## Results for films with (10-10) faces: electron affinity, mean nearest-neighbour distance and minimum direct gap

For 16 films with (10-10) faces I computed the electron affinity, mean nearest-neighbour distance and minimum direct gap with LDA in VASP. The table gives the results.

| crystal | crystal structure | film | electron affinity (eV) | mean nearest-neighbour distance (Å) | minimum direct gap (eV) |
|---|---|---|---|---|---|
| MgSn2Br6(10-10) | P-31m | 18.2 Å | 4.2 | 2.695 | 1.9 |
| AlInS3(10-10) | P6_3/mmc | 6.8 Å | 5.1 | 2.361 | 1.0 |
| InSb(10-10) | wurtzite | 15.7 Å | 4.3 | 2.777 | 0.4 |
| AlN(10-10) | wurtzite | 16.1 Å | 3.1 | 1.846 | 2.9 |
| ScAlN2(10-10) | R-3m | 3.5 Å | 3.0 | 1.935 | 1.8 |
| AlP(10-10) | wurtzite | 10.0 Å | 4.1 | 2.311 | 1.8 |
| K2BrCl(10-10) | R-3m | 6.4 Å | 1.8 | 2.965 | 3.6 |
| MgTe(10-10) | NiAs type | 14.7 Å | 4.6 | 2.891 | 1.5 |
| Al2GaInO6(10-10) | P-3m1 | 10.9 Å | 4.5 | 1.878 | 1.7 |
| InN(10-10) | wurtzite | 9.1 Å | 5.1 | 2.075 | 0.3 |
| Al5InSb6(10-10) | P31m | 6.5 Å | 4.7 | 2.648 | 0.9 |
| MgS(10-10) | P6_3mc | 10.3 Å | 3.8 | 2.362 | 2.5 |
| GaAs(10-10) | wurtzite | 10.3 Å | 4.1 | 2.397 | 1.0 |
| SiO2(10-10) | R32 | 4.6 Å | 3.9 | 1.604 | 3.6 |
| Mg2ZnO3(10-10) | P-3m1 | 5.1 Å | 4.1 | 1.883 | 1.9 |
| CdTe(10-10) | wurtzite | 15.7 Å | 4.3 | 2.750 | 1.1 |

The 5 crystals that contain indium have a mean electron affinity of 4.7 eV, the others one of 3.7 eV. The electron affinity and the minimum direct gap tend to run against each other: a larger electron affinity mostly comes with a smaller minimum direct gap. This does not hold for Al2GaInO6(10-10) and GaAs(10-10). With 4.5 eV against 4.1 eV, Al2GaInO6(10-10) has the larger electron affinity, yet its minimum direct gap is larger: 1.7 eV against 1.0 eV.